## Lattice parameter c, volume per atom and maximum zone-centre phonon frequency without LO shift across crystals of space group P4mm

Below are the lattice parameter c, volume per atom and maximum zone-centre phonon frequency without LO shift of 6 crystals of space group P4mm. None of these numbers are measured. They come from PBE+D3(BJ) calculations done in GPAW.

| crystal | c (Å) | volume per atom (Å³) | max. phonon at Γ, no LO shift (cm⁻¹) |
|---|---|---|---|
| SrSnO2 | 3.84 | 16.8 | 362.81 |
| SnPbO2 | 4.86 | 18.5 | 432.21 |
| ZnSnO2 | 4.45 | 16.7 | 524.67 |
| Li2Be2SeC | 5.81 | 10.7 | 688.80 |
| Li2Be2CS | 5.58 | 9.9 | 733.88 |
| MgGeO3 | 4.69 | 11.5 | 776.75 |

MgGeO3 has the highest maximum zone-centre phonon frequency without LO shift, at 776.75 cm⁻¹, while SrSnO2 has the lowest, at 362.81 cm⁻¹. In most cases, a crystal whose volume per atom is larger has a maximum zone-centre phonon frequency without LO shift that is lower. SnPbO2 goes against this. Its volume per atom is larger than that of SrSnO2 (18.5 Å³ against 16.8 Å³), yet its maximum zone-centre phonon frequency without LO shift is higher (432.21 cm⁻¹ against 362.81 cm⁻¹).